**Calculated change in volume per atom, density of states near the Fermi level and distance to the site's neighbours for point defects in crystals that contain germanium**

We ran r2SCAN calculations in VASP for 7 point defects in crystals that contain germanium, and the table shows the resulting change in volume per atom, density of states near the Fermi level and distance to the site's neighbours.

```
crystal   crystal structure                      defect  change in volume (%)  DOS within 0.4 eV of the Fermi level (states/eV per atom)  mean distance to neighbours (Å)
Si3GeC2                Imm2                       10% P                  4.63                                                       0.11                            2.252
Si2GeC                P-4m2                       25% B                  1.62                                                       0.20                            2.012
Ge                  diamond                    6.25% As                  1.61                                                       0.19                            2.526
Si2GeSn                P3m1                    12.5% Bi                  0.72                                                       0.12                            2.687
Si4GeSn3              P-43m                    12.5% Ga                  0.68                                                       0.18                            2.566
WGe                   P2_13                       25% P                 -1.99                                                       0.54                            2.829
ZnGeH6                  R-3  Li-doped, cell of 32 atoms                 -9.55                                                       0.11                            1.957
```

Of all entries, Li-doped ZnGeH6 has the smallest change in volume per atom and Si3GeC2 with 10% P the largest, at -9.55 % and 4.63 % respectively. If you compare distance to the site's neighbours with change in volume per atom row by row, no consistent trend shows up. Of the crystals in the table, 4 contain silicon. Their mean change in volume per atom is 1.91 %, while the rest average -3.31 %.